### The mean nearest-neighbour distance and surface energy of films that contain zinc

We look at 15 films that contain zinc in this table. The columns hold the mean nearest-neighbour distance and surface energy. Every value was calculated with SevenNet 0.13.0 using SevenNet-0.

| crystal | crystal structure | film | mean nearest-neighbour distance (Å) | surface energy (J/m²) |
|---|---|---|---|---|
| ZnGeN2(11-20) | R3m | 4.8 Å | 1.85 | 1.12 |
| Zn2GaNO2(100) | Cmc2_1 | 9.6 Å | 1.94 | 0.67 |
| Mg3Zn2CdO6(10-10) | P31m | 5.0 Å | 1.94 | 1.09 |
| MgZnO2(11-20) | P3m1 | 9.9 Å | 1.95 | 1.13 |
| MgZn2O3(010) | Imm2 | 9.7 Å | 1.95 | 0.92 |
| ZnO(110) | zinc blende | 9.8 Å | 1.95 | 0.87 |
| ScZnInO4(11-20) | R3m | 5.1 Å | 1.98 | 1.02 |
| ZnSnO3(100) | C2/m | 19.0 Å | 1.99 | 0.56 |
| Sr2ZnCu2S2O2(100) | I4/mmm | 6.0 Å | 2.25 | 0.65 |
| Zn4HgS5(11-20) | R3m | 3.8 Å | 2.30 | 0.26 |
| Zn5Se2S3(11-20) | R3m | 3.9 Å | 2.30 | 0.28 |
| Zn2SeS(010) | Pmc2_1 | 13.7 Å | 2.38 | 0.33 |
| Zn2Cd2SeS3(11-20) | R3m | 10.0 Å | 2.41 | 0.34 |
| MgZn2(10-10) | P6_3/mmc | 13.4 Å | 2.72 | 0.65 |
| Ba3ZnP2S(110) | P4/mmm | 6.6 Å | 2.74 | 0.27 |

The mean nearest-neighbour distance and the surface energy tend to move in opposite directions in this table. A crystal with a larger mean nearest-neighbour distance will most often have a lower surface energy. A few may break the pattern. The trend does not hold for every pair. Compare MgZn2(10-10) with Zn4HgS5(11-20). The mean nearest-neighbour distance of MgZn2(10-10) is 2.72 Å, that of Zn4HgS5(11-20) is 2.30 Å. But the surface energy of MgZn2(10-10) is higher, at 0.65 J/m² against 0.26 J/m². Compare MgZn2(10-10) and Ba3ZnP2S(110). Their mean nearest-neighbour distance is nearly the same: 2.72 Å and 2.74 Å. Their surface energy is clearly not: 0.65 J/m² and 0.27 J/m². In this table, 6 crystals contain sulfur. Their mean surface energy is 0.36 J/m². The remaining crystals average 0.89 J/m².